## Bulk modulus, effective electron mass, elastic constant C44 and Debye temperature for crystals of three elements

Calculations with PBE in CP2K supplied the bulk modulus, effective electron mass, elastic constant C44 and Debye temperature shown here for 11 crystals of three elements.

\begin{tabular}{lrrrr}
\hline
crystal & bulk modulus (GPa) & electron mass (mₑ) & C44 (GPa) & elastic Debye temperature (K) \\
\hline
LiGaSe2 (I-42d) & 35.74 & 0.2 & 27 & 242 \\
ZnCdTe2 (R3m) & 39.71 & 0.1 & 15 & 184 \\
CdZnS2 (P3m1) & 58.81 & 0.1 & 19 & 265 \\
BaPbF4 (R-3m) & 58.94 & 0.6 & 25 & 248 \\
LaScO3 (P-6m2) & 108.76 & 0.5 & 15 & 354 \\
LuNiP (half-Heusler) & 117.36 & 0.6 & 42 & 306 \\
CaSnO3 (cubic perovskite) & 132.44 & 0.2 & 72 & 559 \\
CaZrO3 (cubic perovskite) & 155.05 & 0.5 & 65 & 616 \\
TaGaC2 (R3m) & 159.68 & 0.4 & 45 & 390 \\
TaFeSb (half-Heusler) & 172.27 & 0.4 & 73 & 355 \\
ScInN2 (P4/mmm) & 176.53 & 0.1 & 126 & 596 \\
\hline
\end{tabular}

Sorting by bulk modulus shows a tendency: the higher the bulk modulus, the higher the elastic constant C44, with some departures. LaScO3 and LiGaSe2 run against this tendency: LaScO3 has the higher bulk modulus of the two (108.76 GPa against 35.74 GPa), yet its elastic constant C44 is lower (15 GPa against 27 GPa).